Crystals that contain zirconium: band gap, density and mean nearest-neighbour distance

Unnamed-code calculations with r2SCAN+rVV10 gave the band gap, density and mean nearest-neighbour distance of the 17 crystals that contain zirconium set out in the table. Mean atomic masses are worked out from the formulae alone and are not part of the computed results.

| crystal | band gap (eV) | mean atomic mass (u) | density (g/cm³) | mean nearest-neighbour distance (Å) |
|---|---|---|---|---|
| Li4ZrCO6 (C2) | 4.99 | 18.9 | 2.95 | 1.69 |
| ZrO2 (Pca2_1) | 4.40 | 41.1 | 6.03 | 2.07 |
| SrZrO3 (Imma) | 4.15 | 45.4 | 5.45 | 2.17 |
| BaZr2PbO6 (P4/mmm) | 3.80 | 62.3 | 7.13 | 2.25 |
| Ba2ZrTiO6 (P4/mmm) | 2.24 | 51.0 | 6.17 | 2.17 |
| ZrWO5 (C2) | 1.89 | 50.7 | 5.88 | 1.88 |
| ZrSnS4 (P-3m1) | 1.23 | 56.4 | 4.08 | 2.57 |
| ZrNiGe (half-Heusler) | 0.82 | 74.2 | 7.42 | 2.53 |
| ZrTiSnSe6 (Cm) | 0.24 | 81.3 | 5.40 | 2.61 |
| ZrMo3N4 (P-3m1) | 0.00 | 54.4 | 8.67 | 2.18 |
| Zr3SnS8 (P-3m1) | 0.00 | 54.1 | 3.90 | 2.57 |
| ZrNbF6 (Fm-3m) | 0.00 | 37.3 | 3.47 | 2.06 |
| ZrHfSi2Se2 (P4mm) | 0.00 | 80.6 | 7.23 | 2.67 |
| ZrHfSi2S2 (P4mm) | 0.00 | 65.0 | 6.45 | 2.60 |
| ZrPtSi2Ge2 (C2) | 0.00 | 81.3 | 8.24 | 2.61 |
| ZrHf3N4 (Pmmm) | 0.00 | 85.3 | 12.18 | 2.25 |
| ZrHfSi2SeS (P4mm) | 0.00 | 72.8 | 6.86 | 2.63 |

For density, the extremes are ZrHf3N4 at 12.18 g/cm³ and Li4ZrCO6 at 2.95 g/cm³, the former being the highest and the latter the lowest in the set. There is a general tendency in the table for a higher mean atomic mass to go with a higher density, although it does not hold for every pair.

ZrTiSnSe6 goes against this: its mean atomic mass is higher than that of ZrMo3N4 (81.3 u against 54.4 u), yet its density is lower (5.40 g/cm³ against 8.67 g/cm³). Volume per atom explains it: 25.01 Å³ for ZrTiSnSe6 and 10.42 Å³ for ZrMo3N4. That difference outweighs the heavier atoms of ZrTiSnSe6, so ZrTiSnSe6 ends up the less dense of the two.